## Films that contain germanium: work function and density of states near the Fermi level

We calculated work function and density of states near the Fermi level for 17 films that contain germanium with PBEsol, using VASP, and put the results in the table below.

| crystal | crystal structure | film | work function (eV) | DOS within 0.2 eV of the Fermi level (states/eV per atom) |
|---|---|---|---|---|
| AuRuGe2(100) | Pmn2_1 | 5.5 Å | 4.686 | 0.55 |
| NiGe(100) | – | 8 Å, Ge at the surface | 4.686 | 0.56 |
| Ta2W5Si5Ge3(001) | – | 12 Å, Ta at the surface | 4.314 | 0.45 |
| NiPdGe(100) | P4/nmm | 9.0 Å | 4.736 | 0.33 |
| Si5GeC2(11-20) | R3m | 4.9 Å | 4.904 | 0.28 |
| CoNiGe2(010) | Pmn2_1 | 5.3 Å | 4.736 | 1.02 |
| Ru2SiGe(110) | P4/mmm | 6.3 Å | 4.875 | 0.60 |
| CaGe2(11-20) | P6_3mc | 4.0 Å | 3.362 | 0.32 |
| WSiGe(100) | I4mm | 6.5 Å | 4.906 | 0.73 |
| Ti5Al2Ge8(010) | – | 11 Å, Al at the surface | 4.467 | 0.70 |
| Pt4SiGe(100) | C2/m | 13.3 Å | 5.075 | 0.26 |
| SrPtGe3(100) | I4mm | 6.7 Å | 3.972 | 0.49 |
| Hf3Ge2(100) | P4/mbm | 3.6 Å | 3.977 | 1.41 |
| NbGe2(0001) | P6_222 | 9.0 Å | 4.260 | 0.84 |
| ZrGeSb(101) | P4/nmm | 6.9 Å | 4.599 | 0.44 |
| Si2GeC(010) | Cm | 5.2 Å | 4.647 | 0.21 |
| Ti2SiGe(100) | C2/m | 8.7 Å | 3.789 | 0.74 |

The largest work function in the table belongs to Pt4SiGe(100), at 5.075 eV, and the smallest to CaGe2(11-20), at 3.362 eV. If you try to line up work function against density of states near the Fermi level here, no pattern really shows up. SrPtGe3(100) and Hf3Ge2(100) show that matching work function doesn't mean matching density of states near the Fermi level: 3.972 eV and 3.977 eV for work function, but 0.49 states/eV per atom and 1.41 states/eV per atom for density of states near the Fermi level.